## Calculated values for elemental crystals: mean nearest-neighbour distance and Fermi velocity

Collected below are the mean nearest-neighbour distance and Fermi velocity of 14 elemental crystals, obtained from PBEsol calculations carried out with ABINIT 10.8.3.

```
crystal        mean nearest-neighbour distance (Å)  mean Fermi velocity (×10⁵ m/s)
Hf (bcc)                                    3.0264                           4.065
Nb (P6/mmm)                                 2.6512                           4.648
Sr (bcc)                                    4.0508                           2.879
Au (bcc)                                    2.8141                          14.066
Nb (bcc)                                    2.8338                           5.695
Sn (I4/mmm)                                 3.2869                          15.535
Pb (fcc)                                    3.4891                          14.303
La (fcc)                                    3.6204                           4.596
Bi (Pm-3m)                                  3.2201                          16.927
Tl (fcc)                                    3.4230                          11.021
Cs (bcc)                                    5.2057                           5.323
Nb (hcp)                                    2.8348                           4.905
Ag (P6_3/mmc)                               2.8653                          13.678
Ta (fcc)                                    2.9535                           5.713
```

In this set, knowing the Fermi velocity of a crystal says little about its mean nearest-neighbour distance. At the upper end of the mean nearest-neighbour distance values stands Cs with 5.2057 Å. The lower end is held by Nb (P6/mmm), with 2.6512 Å.